**Computed maximum atomic spin moment and density of states near the Fermi level of films that contain nickel**

This table collects maximum atomic spin moment and density of states near the Fermi level for 8 films that contain nickel, each calculated with rev-vdW-DF2 in VASP. Before these calculations, all structures had been relaxed with PBEsol.

```json
[
  {"crystal": "NiRh2(110)", "crystal structure": "–", "film": "8 Å, Ni at the surface", "max. spin moment of an atom (μB)": 0.64, "DOS within 0.2 eV of the Fermi level (states/eV per atom)": 1.73},
  {"crystal": "NiPt(110)", "crystal structure": "P4/mmm", "film": "17.1 Å", "max. spin moment of an atom (μB)": 0.72, "DOS within 0.2 eV of the Fermi level (states/eV per atom)": 1.62},
  {"crystal": "CeNi2B2C(100)", "crystal structure": "I4/mmm", "film": "5.4 Å", "max. spin moment of an atom (μB)": 0.82, "DOS within 0.2 eV of the Fermi level (states/eV per atom)": 1.29},
  {"crystal": "CoNi(001)", "crystal structure": "Fd-3m", "film": "5.2 Å", "max. spin moment of an atom (μB)": 1.83, "DOS within 0.2 eV of the Fermi level (states/eV per atom)": 1.50},
  {"crystal": "Co3Ni2Pt(001)", "crystal structure": "–", "film": "10 Å, Co at the surface", "max. spin moment of an atom (μB)": 1.90, "DOS within 0.2 eV of the Fermi level (states/eV per atom)": 1.34},
  {"crystal": "FeCoNi(11-20)", "crystal structure": "P3m1", "film": "6.2 Å", "max. spin moment of an atom (μB)": 2.87, "DOS within 0.2 eV of the Fermi level (states/eV per atom)": 1.23},
  {"crystal": "Fe3CoNiPd(010)", "crystal structure": "Amm2", "film": "7.3 Å", "max. spin moment of an atom (μB)": 2.92, "DOS within 0.2 eV of the Fermi level (states/eV per atom)": 1.04},
  {"crystal": "MnFeNiPt(110)", "crystal structure": "P4mm", "film": "11.4 Å", "max. spin moment of an atom (μB)": 3.90, "DOS within 0.2 eV of the Fermi level (states/eV per atom)": 0.84}
]
```

On the whole, maximum atomic spin moment runs against density of states near the Fermi level: where the density of states near the Fermi level is higher, the maximum atomic spin moment tends to be smaller. CoNi(001) and CeNi2B2C(100) go against this: CoNi(001) has the higher density of states near the Fermi level of the two (1.50 states/eV per atom against 1.29 states/eV per atom), yet its maximum atomic spin moment is larger, 1.83 μB against 0.82 μB. The largest maximum atomic spin moment in the table belongs to MnFeNiPt(110), at 3.90 μB, and the smallest to NiRh2(110), at 0.64 μB. The 3 crystals that contain iron have a mean maximum atomic spin moment of 3.23 μB, the others one of 1.18 μB.